# Crystals of three elements: longitudinal speed of sound and formation energy

Each row is one of 18 crystals of three elements. The columns give the longitudinal speed of sound and formation energy. These are calculated values (PET-OMat-S, UPET 0.3.1).

| crystal | structure | longitudinal speed of sound (km/s) | formation energy (eV/atom) |
|---|---|---|---|
| TaCoCu | Imma | 4.833 | −0.02 |
| YNiIr | Pma2 | 4.556 | −0.66 |
| Hf3V5N8 | Pmm2 | 6.925 | −1.27 |
| ScGa3C3 | P6_3/mmc | 7.223 | 0.08 |
| Nb2Ni3Ag | R-3m | 5.430 | 0.10 |
| HfTi5Sn4 | P4/m | 4.886 | −0.26 |
| Co2CuPt | Pmmm | 4.837 | 0.03 |
| MgZnSn | half-Heusler | 3.409 | −0.08 |
| HfZnPd6 | P4/mmm | 4.406 | −0.62 |
| YInN2 | Pm | 6.127 | −0.77 |
| InB2N3 | P3m1 | 7.852 | −0.10 |
| HfTiTe2 | P-62m | 4.485 | −0.64 |
| Al3Ga2As5 | R3m | 5.287 | −0.42 |
| NiSnAs2 | R3m | 3.838 | −0.02 |
| ZrVN2 | Pmm2 | 8.408 | −1.17 |
| Co3Ni3Cu2 | Pmm2 | 5.627 | 0.07 |
| TaNbMo2 | Cmmm | 5.073 | −0.08 |
| CaZrCo10 | P6/mmm | 4.911 | −0.01 |

Hf3V5N8 has the lowest formation energy of all entries. Nb2Ni3Ag has the highest formation energy. Knowing the formation energy of a crystal in this table does not help you guess its longitudinal speed of sound.